This brief covers 6 crystals of space group R32. Their minimum optical phonon frequency, mean nearest-neighbour distance and maximum zone-centre phonon frequency without LO shift, as listed in the table, were calculated with MACE-MPA-0 in MACE 0.3.16.

```
crystal	min. optical phonon at Γ (cm⁻¹)	mean nearest-neighbour distance (Å)	max. phonon at Γ, no LO shift (cm⁻¹)
Sc2TiBiO6	-285.1	2.0101	630.5
YAl2GaO6	-170.6	1.9150	746.4
LaCo2BO6	-110.8	1.7922	1004.6
Sc2PbB2S7	-38.7	2.0393	771.4
Sc2PbB2Se7	-27.1	2.1764	653.4
Sc2PbB2O7	41.4	1.6140	1161.1
```

The table shows mean nearest-neighbour distance and maximum zone-centre phonon frequency without LO shift moving in opposite directions: where the mean nearest-neighbour distance is larger, the maximum zone-centre phonon frequency without LO shift is mostly lower. The tendency does not hold for Sc2PbB2S7 compared with Sc2TiBiO6. Although the mean nearest-neighbour distance of Sc2PbB2S7 is larger, 2.0393 Å as opposed to 2.0101 Å, its maximum zone-centre phonon frequency without LO shift of 771.4 cm⁻¹ is higher than the 630.5 cm⁻¹ of Sc2TiBiO6. Imaginary phonon frequencies appear in the table as negative values. When one occurs, the structure cannot be regarded as stable in this form. The calculations say nothing about whether each of these crystals can be produced. A number of them exist on paper only.